Table: surface energy relative to the bulk and H2, ionisation energy and band gap of films with (001) faces that contain silicon

Calculated values of surface energy relative to the bulk and H2, ionisation energy and band gap for 10 films with (001) faces that contain silicon are given below. All runs used PBE in GPAW.

| crystal | crystal structure | film | surface energy against bulk and H2 (J/m²) | ionisation energy (eV) | band gap (eV) |
|---|---|---|---|---|---|
| Si3Ge(001) | Cmcm | 5.9 Å, H-capped | 0.17 | 4.82 | 1.520 |
| Si2Ge(001) | C2/m | 19.2 Å, H-capped | 0.20 | 4.47 | 0.755 |
| SiGe(001) | Pnma | 6.8 Å, H-capped | 0.21 | 4.56 | 0.944 |
| SiGe2(001) | Cmcm | 13.1 Å, H-capped | 0.24 | 4.35 | 0.362 |
| Si4Ge(001) | C2/m | 8.3 Å, H-capped | 0.39 | 5.04 | 1.507 |
| Si(001) | diamond | 9.6 Å, H-capped | 0.47 | 5.11 | 1.324 |
| SiGe2Sn(001) | C2/m | 21.3 Å, H-capped | 0.51 | 4.41 | 0.225 |
| SiGe4(001) | C2/m | 11.0 Å, H-capped | 0.53 | 4.77 | 1.182 |
| SiGeSn2(001) | C2/m | 7.5 Å, H-capped | 0.68 | 4.86 | 0.748 |
| SiSn(001) | Pmma | 6.1 Å, H-capped | 0.83 | 5.06 | 1.037 |

- Crystals with a larger band gap mostly had a higher ionisation energy as well.
- Against this tendency, the ionisation energy of Si3Ge(001) (4.82 eV) was lower than that of SiSn(001) (5.06 eV), even though Si3Ge(001) had the larger band gap (1.520 eV against 1.037 eV).
- Of the crystals in the table, Si(001) had the highest ionisation energy (5.11 eV) and SiGe2(001) the lowest ionisation energy (4.35 eV).